The numbers below are calculated, not measured: maximum gap near the Fermi level, change in volume per atom and distance to the site's neighbours for 9 point defects in crystals that contain tellurium, obtained with PBE+D3(BJ) in VASP 6.6.1.

| crystal | crystal structure | defect | max. gap near the Fermi level (eV) | change in volume (%) | mean distance to neighbours (Å) |
|---|---|---|---|---|---|
| Bi2Te3 | R-3m | I-doped, cell of 35 atoms | 0.28 | 1.0 | 3.2427 |
| BiSbTeSe2 | P2/m | 6.25% P | 0.27 | −1.0 | 2.6867 |
| WMo3TeSe7 | Cm | As-doped, cell of 24 atoms | 0.38 | −1.1 | 2.5310 |
| W4TeS7 | P3m1 | P-doped, cell of 36 atoms | 0.59 | −0.9 | 2.4290 |
| YBiTe3 | R3m | 16.7% I, +0.8% biaxial strain in the (0001) plane | 0.22 | 4.8 | 3.6611 |
| Bi2Te2Se | P2/m | 12.5% I | 0.23 | 1.4 | 3.3334 |
| Al2Te3 | R3 | 6.25% Mg | 0.62 | −0.3 | 2.8074 |
| CdPbTe2 | R3m | Au-doped, cell of 28 atoms | 0.39 | −1.6 | 2.7072 |
| WTeS | P-3m1 | As-doped, −2.25% biaxial strain in the (0001) plane, cell of 24 atoms | 0.24 | −1.5 | 2.5700 |

There is a general tendency for the change in volume per atom to be larger when the distance to the site's neighbours is larger, but it is a tendency, not a strict rule. For Au-doped CdPbTe2 and P-doped W4TeS7, the distance to the site's neighbours is 2.7072 Å and 2.4290 Å, and the change in volume per atom is −1.6 % and −0.9 %. Here the crystal with the larger distance to the site's neighbours has the smaller change in volume per atom, against the tendency. If you sort by change in volume per atom, YBiTe3 with 16.7% I comes out on top with 4.8 % and Au-doped CdPbTe2 at the bottom with −1.6 %.